Data set of maximum atomic spin moment, volume per atom, density and Fermi velocity for crystals that contain gadolinium

This data set lists the maximum atomic spin moment, volume per atom, density and Fermi velocity of 6 crystals that contain gadolinium, all calculated with PBEsol+U in the unnamed plane-wave code.

```json
[
  {"crystal": "GdMgHgPt", "structure": "F-43m", "max. spin moment of an atom (μB)": 7.080, "volume per atom (Å³)": 20.48, "density (g/cm³)": 11.70, "mean Fermi velocity (×10⁵ m/s)": 6.9},
  {"crystal": "GdAgHgPt", "structure": "F-43m", "max. spin moment of an atom (μB)": 7.073, "volume per atom (Å³)": 20.00, "density (g/cm³)": 13.71, "mean Fermi velocity (×10⁵ m/s)": 7.1},
  {"crystal": "GdZnHgPt", "structure": "F-43m", "max. spin moment of an atom (μB)": 7.064, "volume per atom (Å³)": 19.44, "density (g/cm³)": 13.21, "mean Fermi velocity (×10⁵ m/s)": 7.3},
  {"crystal": "GdPt3", "structure": "Cu3Au type", "max. spin moment of an atom (μB)": 7.007, "volume per atom (Å³)": 17.08, "density (g/cm³)": 18.05, "mean Fermi velocity (×10⁵ m/s)": 4.1},
  {"crystal": "GdIr3", "structure": "Cu3Au type", "max. spin moment of an atom (μB)": 6.997, "volume per atom (Å³)": 16.31, "density (g/cm³)": 18.67, "mean Fermi velocity (×10⁵ m/s)": 4.3},
  {"crystal": "GdRu3", "structure": "Cu3Au type", "max. spin moment of an atom (μB)": 7.003, "volume per atom (Å³)": 16.08, "density (g/cm³)": 11.89, "mean Fermi velocity (×10⁵ m/s)": 3.9}
]
```

The Fermi velocity ranges from 3.9 ×10⁵ m/s for GdRu3 to 7.3 ×10⁵ m/s for GdZnHgPt. Crystals with a larger volume per atom mostly have a higher Fermi velocity as well, though not in every case. Not every pair follows the trend. GdMgHgPt, whose volume per atom is larger than that of GdZnHgPt (20.48 Å³ versus 19.44 Å³), has a Fermi velocity of 6.9 ×10⁵ m/s, which is lower than the 7.3 ×10⁵ m/s found for GdZnHgPt.